## Results for the elastic constant C44, shear modulus and elastic constant C12 of crystals that contain gallium

For 14 crystals that contain gallium, the elastic constant C44, shear modulus and elastic constant C12 were computed at the PET-OMat-S level with UPET. The values are given in the table.

| crystal | structure | C44 (GPa) | shear modulus (GPa) | C12 (GPa) |
|---|---|---|---|---|
| Al4GaN5 | R3m | 104 | 120.61 | 105.4 |
| Sc7GaN8 | R-3m | 103 | 121.91 | 114.2 |
| MgMn6Ga3As3 | P-6m2 | 55 | 72.66 | 82.1 |
| GaAs | zinc blende | 48 | 38.34 | 40.9 |
| Ga2BSbAs2 | P3m1 | 39 | 45.36 | 36.3 |
| Al2Ga2In3P7 | R3m | 34 | 37.93 | 43.0 |
| GaIn2SbAs2 | I-4m2 | 31 | 23.20 | 22.8 |
| Ga3SbAs2 | P3m1 | 30 | 32.50 | 31.0 |
| Ga5Sb3AsP | R3m | 28 | 30.94 | 31.2 |
| Ga5Sb4As | R3m | 26 | 29.38 | 27.2 |
| Ga3InBSb5 | R3m | 22 | 24.67 | 30.1 |
| Ga3In2Sb5 | R3m | 20 | 21.37 | 26.2 |
| Ga3In4Sb6As | R3m | 19 | 21.46 | 26.9 |
| AlGaRu4O8 | F-43m | 16 | 32.45 | 137.0 |

The data showed a general tendency for the shear modulus to be higher where the elastic constant C44 was higher. Against this tendency, the elastic constant C44 of GaIn2SbAs2 (31 GPa) exceeded that of AlGaRu4O8 (16 GPa), while the shear modulus of GaIn2SbAs2, at 23.20 GPa, was lower than that of AlGaRu4O8, at 32.45 GPa.